The table lists band gaps for 10 crystals that contain tin, calculated with HSE06@PBE in GPAW 26.7.0. Prior to these calculations, all structures had been relaxed with PBE. The column for mean atomic mass is computed from the formula alone.

| crystal | band gap (eV) | mean atomic mass (u) |
|---|---|---|
| Sr2HfSnO6 (I4/m) | 5.6 | 56.8 |
| Zn6SnTe6Se (Cm) | 0.6 | 96.8 |
| Cs2SnI3Br3 (Fmm2) | 1.3 | 111.7 |
| MgSnO3 (C2/m) | 3.6 | 38.2 |
| TlAuSnF6 (P3m1) | 3.4 | 70.4 |
| CdSn2O3 (Cm) | 1.6 | 66.3 |
| CdSn5O6 (Cm) | 1.0 | 66.8 |
| SiGe2SnO8 (P3) | 4.8 | 35.0 |
| BaLi2SnSe4 (I-42m) | 2.5 | 73.2 |
| Hf3SnO8 (C2/m) | 4.4 | 65.2 |

- The largest band gap in the table belongs to Sr2HfSnO6 (5.6 eV), the smallest to Zn6SnTe6Se (0.6 eV).
- Mean atomic mass and band gap tend to move in opposite directions here. Crystals with a higher mean atomic mass mostly show a smaller band gap.
- The tendency does not hold for TlAuSnF6 compared with CdSn2O3. With mean atomic mass values of 70.4 u and 66.3 u, their band gaps are 3.4 eV and 1.6 eV, so the band gap of TlAuSnF6 is larger.
- CdSn2O3 and Hf3SnO8 have nearly the same mean atomic mass (66.3 u and 65.2 u) but clearly different band gaps (1.6 eV and 4.4 eV).
- Separating the 6 crystals that contain oxygen from the others gives mean band gaps of 3.5 eV and 1.9 eV, respectively.